Calculated change in volume per atom and distance to the site's neighbours of lead-doped crystals that contain gold

Calculations with r2SCAN in VASP 6.6.1 were made for 6 lead-doped crystals that contain gold, and the change in volume per atom and distance to the site's neighbours obtained from them are listed below.

| crystal | crystal structure | defect | change in volume (%) | mean distance to neighbours (Å) |
|---|---|---|---|---|
| AgAuF4 | I4/mcm | Pb-doped, cell of 24 atoms | 2.7 | 2.51 |
| AgAu3 | Cu3Au type | Pb-doped, cell of 32 atoms | 1.8 | 3.00 |
| In2Ag9Au | P4/mmm | Pb-doped, cell of 24 atoms | 1.6 | 3.01 |
| NbAu3Te4 | P-43m | Pb-doped, cell of 32 atoms | 6.4 | 3.05 |
| LuInAu2 | Heusler | Pb-doped, cell of 32 atoms | 0.8 | 3.08 |
| NaAuTe | P6_3/mmc | Pb-doped, cell of 24 atoms | 2.9 | 3.10 |

The values of the change in volume per atom were scattered without a clear pattern when set against the distance to the site's neighbours. The distance to the site's neighbours ranged from 2.51 Å for Pb-doped AgAuF4 to 3.10 Å for Pb-doped NaAuTe.